Calculated density of states near the Fermi level and work function of films that contain zirconium

Using VASP 6.6.1 with PBE, the density of states near the Fermi level and work function were calculated for 13 films that contain zirconium, and the table below gives the values.

| crystal | crystal structure | film | DOS within 0.2 eV of the Fermi level (states/eV per atom) | work function (eV) |
|---|---|---|---|---|
| Zr2InNi2(100) | P4/mbm | 10.8 Å | 0.9 | 3.66 |
| Zr2Hf3(001) | C2/m | 14.5 Å | 1.3 | 3.68 |
| Zr2Si3Ge(100) | C2 | 4.5 Å | 0.6 | 3.91 |
| ZrHf2CN2(001) | I4/mmm | 13.9 Å | 0.3 | 2.52 |
| ZrHfSi2(010) | – | 11 Å, Zr at the surface | 0.7 | 3.86 |
| ZrHf3N4(11-20) | R-3m | 4.8 Å | 0.7 | 3.59 |
| ZrTi2NbSi4(010) | – | 14 Å, Nb at the surface | 0.6 | 3.40 |
| Zr2Cd3Ir3(111) | – | 9 Å, Cd at the surface | 0.5 | 4.15 |
| ZrTiCS(11-20) | R3m | 5.0 Å | 0.6 | 3.61 |
| Zr3Si2(100) | – | 11 Å, Si at the surface | 1.0 | 3.53 |
| ZrGa2(010) | Cmmm | 6.5 Å | 0.4 | 3.93 |
| ZrTiC2(001) | – | 9 Å, Ti at the surface | 0.2 | 4.65 |
| ZrIr3(111) | – | 9 Å, Ir at the surface | 1.1 | 4.73 |

Among these crystals, the largest work function belongs to ZrIr3(111) (4.73 eV) and the smallest work function to ZrHf2CN2(001) (2.52 eV). Comparing density of states near the Fermi level with work function across the table reveals no clear pattern. The 4 crystals that contain hafnium have a mean work function of 3.41 eV, the others one of 3.95 eV.